### Films with (11-20) faces that contain sulfur: electron affinity, surface energy and minimum direct gap

For 10 films with (11-20) faces that contain sulfur, the electron affinity, surface energy and minimum direct gap were calculated with PBE, using VASP 6.6.1, and the results are collected in the following table.

| crystal | crystal structure | film | electron affinity (eV) | surface energy (J/m²) | minimum direct gap (eV) |
|---|---|---|---|---|---|
| MgHg2SeS2(11-20) | P3m1 | 8.5 Å | 4.612 | 0.237 | 1.24 |
| GaCuS2(11-20) | P3m1 | 5.7 Å | 4.314 | 0.259 | 0.96 |
| In4CdAs4S(11-20) | R3m | 6.5 Å | 4.289 | 0.446 | 0.86 |
| Cd5Se4S(11-20) | R3m | 6.5 Å | 4.197 | 0.301 | 1.51 |
| Cd2HgSeS2(11-20) | P3m1 | 4.3 Å | 4.083 | 0.192 | 1.70 |
| SnPbTeS(11-20) | R3m | 11.0 Å | 3.917 | 0.284 | 0.73 |
| Cd3TeSeS(11-20) | P3m1 | 4.4 Å | 3.736 | 0.176 | 1.98 |
| Zn3CdSe2S2(11-20) | P3m1 | 4.0 Å | 3.500 | 0.192 | 2.50 |
| Pb5TeS4(11-20) | R-3m | 4.3 Å | 3.133 | 0.161 | 1.67 |
| KBiS2(11-20) | R-3m | 4.2 Å | 2.184 | 0.196 | 2.42 |

As a rule, though with some exceptions, the crystals with a larger electron affinity are those with a smaller minimum direct gap. MgHg2SeS2(11-20) departs from this tendency. Its electron affinity is larger than that of SnPbTeS(11-20) (4.612 eV against 3.917 eV), yet its minimum direct gap is larger (1.24 eV against 0.73 eV). MgHg2SeS2(11-20) stands at the upper end of the range, with an electron affinity of 4.612 eV, and KBiS2(11-20) at the lower end, with 2.184 eV.